The table below lists the change in volume per atom and maximum gap near the Fermi level of 14 arsenic-doped crystals, all calculated with r2SCAN in VASP 6.6.1.

| crystal | crystal structure | defect | change in volume (%) | max. gap near the Fermi level (eV) |
|---|---|---|---|---|
| TiRuTe | half-Heusler | As-doped, cell of 24 atoms | −1.283 | 0.92 |
| Zn3Al2S6 | R3 | As-doped, cell of 33 atoms | 1.657 | 1.35 |
| Si4SnC5 | I-4m2 | As-doped, cell of 50 atoms | 2.774 | 1.28 |
| Si5Ge2SnC4 | R3 | As-doped, cell of 24 atoms | 0.001 | 0.57 |
| ScPO4 | I4_1/amd | As-doped, cell of 36 atoms | 1.905 | 5.01 |
| LiMgP | half-Heusler | As-doped, cell of 48 atoms | 0.637 | 1.85 |
| InAlSb2 | R3m | As-doped, cell of 28 atoms | −1.685 | 0.75 |
| SrSe | rock salt | As-doped, cell of 32 atoms | 0.271 | 2.12 |
| Na2MgSe2 | Ibam | As-doped, cell of 30 atoms | 0.387 | 1.60 |
| MgCdHg2Se4 | Pmm2 | As-doped, cell of 32 atoms | −0.206 | 0.44 |
| LiPF6 | R-3 | As-doped, cell of 32 atoms | 2.279 | 6.84 |
| Si4Ge | R3m | As-doped, cell of 30 atoms | −0.327 | 0.61 |
| BaCu2Se2 | I4/mmm | As-doped, cell of 25 atoms | 0.220 | 0.49 |
| Ga2GeS | I-42d | As-doped, cell of 32 atoms | 0.891 | 1.02 |

If we compare the maximum gap near the Fermi level with the change in volume per atom, we find that the two rise together for the most part. The tendency does not always hold. For As-doped TiRuTe the maximum gap near the Fermi level is 0.92 eV, for As-doped BaCu2Se2 it is 0.49 eV. The change in volume per atom of As-doped TiRuTe is −1.283 %, which is smaller than the 0.220 % of As-doped BaCu2Se2. Grouping by whether they contain phosphorus, we find a mean maximum gap near the Fermi level of 4.57 eV for the 3 that do and 1.01 eV for those that do not. The largest maximum gap near the Fermi level in the table belongs to As-doped LiPF6, at 6.84 eV, and the smallest to As-doped MgCdHg2Se4, at 0.44 eV.